### Point defects in crystals that contain phosphorus: change in volume per atom and distance to the site's neighbours

In this experiment the change in volume per atom and distance to the site's neighbours of 13 point defects in crystals that contain phosphorus were computed with PET-OMAD-S, and UPET was used for all runs. The table collects the results.

| crystal | crystal structure | defect | change in volume (%) | mean distance to neighbours (Å) |
|---|---|---|---|---|
| AlGa3P4 | Cm | N-doped, cell of 32 atoms | -3.65 | 2.023 |
| Ca3Au3Sb2P | P-6 | 25% S | -1.21 | 2.917 |
| BaPd2AsP | P4/mmm | 25% S | -0.27 | 2.560 |
| GaInAsP | Cm | Hg-doped, cell of 36 atoms | -0.23 | 2.524 |
| TaNbP2 | P-6m2 | Ti-doped, cell of 36 atoms | -0.19 | 2.501 |
| ZnPdP4 | Pc | Cu-doped, cell of 24 atoms | -0.14 | 2.568 |
| Zn2Sn2AsP3 | C2 | 8.33% S, −1% biaxial strain in the (010) plane | 0.26 | 2.503 |
| AlInAsP | R3m | 25% Sn | 0.89 | 2.665 |
| AlGa4P5 | R3m | 20% Si | 1.48 | 2.437 |
| TiPO4 | Cmcm | 16.7% Ge | 1.50 | 1.752 |
| AlGa4As4P | R3m | Sb-doped, cell of 30 atoms | 1.57 | 2.582 |
| GaIn4As3P2 | R3m | 16.7% Te | 2.61 | 2.862 |
| AuPO4 | C2/c | 6.25% Se | 7.09 | 2.193 |

Sorting by change in volume per atom does not put the distance to the site's neighbours values into any recognisable order. No crystal here exceeds Ca3Au3Sb2P with 25% S in distance to the site's neighbours, which reaches 2.917 Å, and none falls below TiPO4 with 16.7% Ge, which comes to 1.752 Å.